Table of densities of states near the Fermi level for crystals that contain silicon

For 15 crystals that contain silicon, I calculated the densities of states near the Fermi level with RPBE in SIESTA. The results are in the table below. The calculations used crystal structures that had previously been relaxed with PBEsol. The mean atomic mass follows from the formula alone and was not calculated.

| crystal | structure | mean atomic mass (u) | DOS within 0.2 eV of the Fermi level (states/eV per atom) |
|---|---|---|---|
| YMnSi | P4/nmm | 57.31 | 0.72 |
| HfTaV2Si4 | Pmmm | 71.71 | 0.57 |
| ZrTa3Si4 | Pmm2 | 93.30 | 0.43 |
| Al2Si | P6_222 | 27.35 | 0.41 |
| Ta2NbSi6 | C222 | 69.26 | 0.37 |
| NiSi | P2_13 | 43.39 | 0.33 |
| TaSi2Ge2C | P3m1 | 65.73 | 0.33 |
| TaSi2 | Fddd | 79.04 | 0.30 |
| Ni2PtIrSi4 | Pm | 77.13 | 0.28 |
| NiPtSi2 | Pmn2_1 | 77.49 | 0.27 |
| NiPtSiGe | Pmn2_1 | 88.62 | 0.27 |
| HfTiSi2 | Pmc2_1 | 70.63 | 0.27 |
| HfTiSi2 | Pmn2_1 | 70.63 | 0.27 |
| PdPtSi2 | Pmc2_1 | 89.42 | 0.24 |
| SiC | rock salt | 20.05 | 0.14 |

I see no clear relation between the mean atomic mass and the density of states near the Fermi level in this table. The mean atomic mass is 71.71 u for HfTaV2Si4 and 70.63 u for HfTiSi2 (Pmn2_1), practically the same. The density of states near the Fermi level, by contrast, is 0.57 states/eV per atom and 0.27 states/eV per atom respectively. The density of states near the Fermi level is highest for YMnSi and lowest for SiC, at 0.72 states/eV per atom and 0.14 states/eV per atom.